This section collects density of states near the Fermi level, distance to the site's neighbours and change in volume per atom for 6 platinum-doped crystals that contain ruthenium. All values are my own r2SCAN results from the unnamed code.

| crystal | crystal structure | defect | DOS within 0.4 eV of the Fermi level (states/eV per atom) | mean distance to neighbours (Å) | change in volume (%) |
|---|---|---|---|---|---|
| ThRu2 | I4_1/amd | Pt-doped, +1% biaxial strain in the (001) plane, cell of 24 atoms | 1.0 | 2.74 | 0.3 |
| Ru | fcc | Pt-doped, cell of 27 atoms | 1.0 | 2.71 | 0.4 |
| Al6CoRh2Ru3 | Cmmm | Pt-doped, cell of 48 atoms | 0.4 | 2.63 | 0.8 |
| Al4RhRu3 | Im-3m | Pt-doped, cell of 32 atoms | 0.6 | 2.62 | 0.3 |
| AlRu | CsCl type | Pt-doped, cell of 32 atoms | 0.8 | 2.60 | 0.8 |
| Al4CuRu | P4/nmm | Pt-doped, cell of 24 atoms | 0.4 | 2.56 | 0.6 |

As a rule, a higher density of states near the Fermi level goes with a larger distance to the site's neighbours in this table, with some exceptions. Pt-doped AlRu and Pt-doped Al6CoRh2Ru3 go against this: Pt-doped AlRu has the higher density of states near the Fermi level of the two (0.8 states/eV per atom against 0.4 states/eV per atom), yet its distance to the site's neighbours is smaller (2.60 Å against 2.63 Å).